**The maximum atomic spin moment and mean nearest-neighbour distance of crystals that contain oxygen**

None of the numbers below were measured. The maximum atomic spin moment and mean nearest-neighbour distance of these 6 crystals that contain oxygen were calculated with LDA in CP2K. The average atomic mass comes from the chemical formula rather than from the calculations.

<table>
<tr><th>crystal</th><th>structure</th><th>max. spin moment of an atom (μB)</th><th>mean nearest-neighbour distance (Å)</th><th>mean atomic mass (u)</th></tr>
<tr><td>CrBO3</td><td>R-3c</td><td>3.00</td><td>1.4927</td><td>22.16</td></tr>
<tr><td>Na4CuO3</td><td>Cc</td><td>0.45</td><td>2.0510</td><td>25.44</td></tr>
<tr><td>NaSc2FeO6</td><td>R-3</td><td>2.39</td><td>1.9119</td><td>26.47</td></tr>
<tr><td>VCrO4</td><td>Cmcm</td><td>2.80</td><td>1.7384</td><td>27.82</td></tr>
<tr><td>Mn3PO7</td><td>R3m</td><td>3.85</td><td>1.6967</td><td>27.98</td></tr>
<tr><td>InCuSn2O6</td><td>Amm2</td><td>0.15</td><td>1.9818</td><td>51.18</td></tr>
</table>

Of all the crystals here, Na4CuO3 has the largest mean nearest-neighbour distance (2.0510 Å) and CrBO3 the smallest (1.4927 Å). Here mean nearest-neighbour distance and maximum atomic spin moment pull in opposite directions. Where the mean nearest-neighbour distance is larger, the maximum atomic spin moment is usually smaller. Not every crystal fits. Na4CuO3 has a mean nearest-neighbour distance of 2.0510 Å and InCuSn2O6 one of 1.9818 Å, so the mean nearest-neighbour distance of Na4CuO3 is larger. Yet the maximum atomic spin moment of Na4CuO3 is larger: 0.45 μB against 0.15 μB.